# Volume per atom and density for a set of crystals of two elements

Calculations with HSE03, carried out in VASP, give the volume per atom and density of the 13 crystals of two elements listed below. The mean atomic mass in the table is not a result of the calculations but follows from the formula.

```
crystal             mean atomic mass (u)  volume per atom (Å³)  density (g/cm³)
HgSe (zinc blende)                 139.8                  29.9              7.8
HgS (WC type)                      116.3                  20.3              9.5
HfC (rock salt)                     95.3                  12.4             12.8
InAs (zinc blende)                  94.9                  28.7              5.5
EuS (rock salt)                     92.0                  26.6              5.8
GaAs (zinc blende)                  72.3                  23.1              5.2
GaP (zinc blende)                   50.3                  20.5              4.1
K2S (antifluorite)                  36.8                  34.0              1.8
MgS (wurtzite)                      28.2                  22.7              2.1
CaO (rock salt)                     28.0                  13.9              3.4
NaF (rock salt)                     21.0                  12.5              2.8
SiO2 (I-42d)                        20.0                  15.0              2.2
BN (zinc blende)                    12.4                   5.8              3.5
```

A tendency can be seen for the mean atomic mass to be higher in crystals whose density is higher. Against this trend, BN has a higher density than K2S (3.5 g/cm³ and 1.8 g/cm³), but a mean atomic mass that is lower, 12.4 u as opposed to 36.8 u.

The lower density of K2S compared with BN, in spite of its heavier atoms, comes from the larger space each atom takes up. With a volume per atom of 34.0 Å³ against 5.8 Å³, the volume term outweighs the mass term. Among these crystals, the highest density belongs to HfC (12.8 g/cm³) and the lowest density to K2S (1.8 g/cm³).